## Computed band gap and density for crystals of space group Pmm2 that contain sulfur

The table below lists the band gap and density of 13 crystals of space group Pmm2 that contain sulfur, calculated with r2SCAN in VASP. The mean atomic mass is not a calculated result but follows directly from the chemical formula.

| crystal | mean atomic mass (u) | band gap (eV) | density (g/cm³) |
|---|---|---|---|
| Mg2ScCuS4 | 36 | 0.77 | 2.706 |
| K2Sc2TeSO2 | 45 | 0.00 | 2.890 |
| Rb2Li2SeS | 49 | 3.14 | 3.272 |
| LiScTeS | 53 | 0.22 | 3.878 |
| TaNbS5 | 62 | 1.11 | 3.557 |
| MgSnSeS | 64 | 0.00 | 4.423 |
| Ta3NbS10 | 68 | 0.00 | 5.017 |
| ZnCdSeS | 72 | 1.46 | 5.005 |
| ZnCdHg2Se2S2 | 100 | 0.39 | 6.440 |
| Cd4Te2SeS | 102 | 0.91 | 5.462 |
| Pb2SeS | 131 | 0.72 | 7.697 |
| Pb2TeS | 144 | 0.80 | 7.465 |
| Hg4Te2SeS | 146 | 0.00 | 7.668 |

The band gap and the density of these crystals show no evident connection.